### Crystals that contain zinc: minimum direct gaps

We calculate the minimum direct gaps of 6 crystals that contain zinc with r2SCAN, running VASP, and collect the results in this table. The crystal structures come from an earlier relaxation with PBEsol. The calculations do not produce the mean atomic mass. We compute it from the formula.

```
crystal	structure	mean atomic mass (u)	minimum direct gap (eV)
Li2ZnGeO4	C2/m	27	3.55
Mg4ZnCdO6	P2/m	31	3.27
KZnF3	cubic perovskite	32	6.51
Y6ZnSiN8	Pm	46	1.59
La2ZnSiO6	P4/mmm	47	1.94
Zn6TeSe3S2	P3m1	68	0.86
```

The table's largest minimum direct gap belongs to KZnF3 (6.51 eV), its smallest to Zn6TeSe3S2 (0.86 eV). In most cases, a crystal whose mean atomic mass is higher has a smaller minimum direct gap. Compare KZnF3 with Li2ZnGeO4: KZnF3 has a higher mean atomic mass (32 u against 27 u), and still its minimum direct gap is larger (6.51 eV against 3.55 eV).